Crystals of space group C2/c that contain oxygen: minimum optical phonon frequency, volume per atom and maximum zone-centre phonon frequency without LO shift

Here we collect calculated values of the minimum optical phonon frequency, volume per atom and maximum zone-centre phonon frequency without LO shift for 11 crystals of space group C2/c that contain oxygen. Every value comes from PET-OMat-S calculations run in UPET 0.3.1.

| crystal | min. optical phonon at Γ (cm⁻¹) | volume per atom (Å³) | max. phonon at Γ, no LO shift (cm⁻¹) |
|---|---|---|---|
| SrNiSi2O6 | 40 | 11.8 | 997.0 |
| CdNiSi2O6 | 66 | 11.5 | 978.9 |
| AlCuW2O8 | 84 | 10.9 | 851.0 |
| LuTaO4 | 100 | 12.0 | 800.3 |
| ScTaO4 | 97 | 11.3 | 794.6 |
| YTaO4 | 110 | 12.6 | 794.1 |
| LaTaO4 | 94 | 14.1 | 777.2 |
| SrCoGe2O6 | 72 | 13.1 | 770.7 |
| BiO2 | 51 | 14.9 | 623.8 |
| Sr2MnO3 | 59 | 16.5 | 571.1 |
| Ba2MnO3 | 50 | 19.0 | 557.4 |

The volume per atom and the maximum zone-centre phonon frequency without LO shift tend to move in opposite directions: a larger volume per atom mostly goes with a lower maximum zone-centre phonon frequency without LO shift. Compare SrNiSi2O6 with AlCuW2O8. The volume per atom is 11.8 Å³ for SrNiSi2O6 and 10.9 Å³ for AlCuW2O8, so SrNiSi2O6 has the larger volume per atom, but its maximum zone-centre phonon frequency without LO shift is higher: 997.0 cm⁻¹ against 851.0 cm⁻¹. The largest volume per atom in the table belongs to Ba2MnO3, at 19.0 Å³, and the smallest to AlCuW2O8, at 10.9 Å³. Down the group, the volume per atom climbs steadily: ScTaO4 11.3 Å³, YTaO4 12.6 Å³, LaTaO4 14.1 Å³.